Calculated quantities: minimum direct gap, mean nearest-neighbour distance, surface energy and electron affinity. Set: 15 films with (11-20) faces. Method: LDA. Program: CP2K.

```json
[
  {"crystal": "ScZnAlO4(11-20)", "crystal structure": "R3m", "film": "4.9 Å", "minimum direct gap (eV)": 2.518, "mean nearest-neighbour distance (Å)": 1.832, "surface energy (J/m²)": 1.00, "electron affinity (eV)": 3.6},
  {"crystal": "Zn2SeS(11-20)", "crystal structure": "R3m", "film": "7.8 Å", "minimum direct gap (eV)": 2.177, "mean nearest-neighbour distance (Å)": 2.285, "surface energy (J/m²)": 0.56, "electron affinity (eV)": 3.7},
  {"crystal": "Zn3Cd2Se2S3(11-20)", "crystal structure": "R3m", "film": "5.9 Å", "minimum direct gap (eV)": 2.104, "mean nearest-neighbour distance (Å)": 2.327, "surface energy (J/m²)": 0.50, "electron affinity (eV)": 3.9},
  {"crystal": "ZnCdSe2(11-20)", "crystal structure": "P3m1", "film": "6.2 Å", "minimum direct gap (eV)": 1.932, "mean nearest-neighbour distance (Å)": 2.432, "surface energy (J/m²)": 0.42, "electron affinity (eV)": 4.0},
  {"crystal": "AlGaSbP(11-20)", "crystal structure": "R3m", "film": "4.1 Å", "minimum direct gap (eV)": 1.805, "mean nearest-neighbour distance (Å)": 2.361, "surface energy (J/m²)": 0.57, "electron affinity (eV)": 3.9},
  {"crystal": "CdPbSeS(11-20)", "crystal structure": "R3m", "film": "6.0 Å", "minimum direct gap (eV)": 1.645, "mean nearest-neighbour distance (Å)": 2.528, "surface energy (J/m²)": 0.47, "electron affinity (eV)": 3.9},
  {"crystal": "CuCl(11-20)", "crystal structure": "wurtzite", "film": "7.4 Å", "minimum direct gap (eV)": 1.431, "mean nearest-neighbour distance (Å)": 2.219, "surface energy (J/m²)": 0.18, "electron affinity (eV)": 4.1},
  {"crystal": "CdGeO3(11-20)", "crystal structure": "R-3c", "film": "5.3 Å", "minimum direct gap (eV)": 1.281, "mean nearest-neighbour distance (Å)": 1.897, "surface energy (J/m²)": 0.87, "electron affinity (eV)": 5.2},
  {"crystal": "AlInAs2(11-20)", "crystal structure": "P3m1", "film": "6.2 Å", "minimum direct gap (eV)": 1.260, "mean nearest-neighbour distance (Å)": 2.471, "surface energy (J/m²)": 0.71, "electron affinity (eV)": 4.5},
  {"crystal": "HgZnTe2(11-20)", "crystal structure": "R3m", "film": "6.7 Å", "minimum direct gap (eV)": 1.229, "mean nearest-neighbour distance (Å)": 2.627, "surface energy (J/m²)": 0.32, "electron affinity (eV)": 4.0},
  {"crystal": "Pb2SeS(11-20)", "crystal structure": "R3m", "film": "6.3 Å", "minimum direct gap (eV)": 0.927, "mean nearest-neighbour distance (Å)": 2.638, "surface energy (J/m²)": 0.60, "electron affinity (eV)": 4.2},
  {"crystal": "SnPbTeS(11-20)", "crystal structure": "R3m", "film": "8.6 Å", "minimum direct gap (eV)": 0.881, "mean nearest-neighbour distance (Å)": 2.726, "surface energy (J/m²)": 0.37, "electron affinity (eV)": 4.0},
  {"crystal": "AlGaSbAs(11-20)", "crystal structure": "P3m1", "film": "6.2 Å", "minimum direct gap (eV)": 0.873, "mean nearest-neighbour distance (Å)": 2.467, "surface energy (J/m²)": 0.69, "electron affinity (eV)": 4.8},
  {"crystal": "Si3Ge2C(11-20)", "crystal structure": "P3m1", "film": "3.6 Å", "minimum direct gap (eV)": 0.743, "mean nearest-neighbour distance (Å)": 2.049, "surface energy (J/m²)": 0.72, "electron affinity (eV)": 4.4},
  {"crystal": "GeSnTeSe(11-20)", "crystal structure": "R3m", "film": "8.3 Å", "minimum direct gap (eV)": 0.742, "mean nearest-neighbour distance (Å)": 2.661, "surface energy (J/m²)": 0.39, "electron affinity (eV)": 4.3}
]
```

Minimum direct gap ranges from 0.742 eV for GeSnTeSe(11-20) to 2.518 eV for ScZnAlO4(11-20). Crystals with a larger electron affinity mostly have a smaller minimum direct gap. Compare CdGeO3(11-20) (electron affinity 5.2 eV, minimum direct gap 1.281 eV) with SnPbTeS(11-20) (electron affinity 4.0 eV, minimum direct gap 0.881 eV). Here the crystal with the larger electron affinity has the larger minimum direct gap. Splitting the table into the 5 crystals that contain zinc and the remainder gives mean minimum direct gaps of 1.992 eV and 1.159 eV, respectively.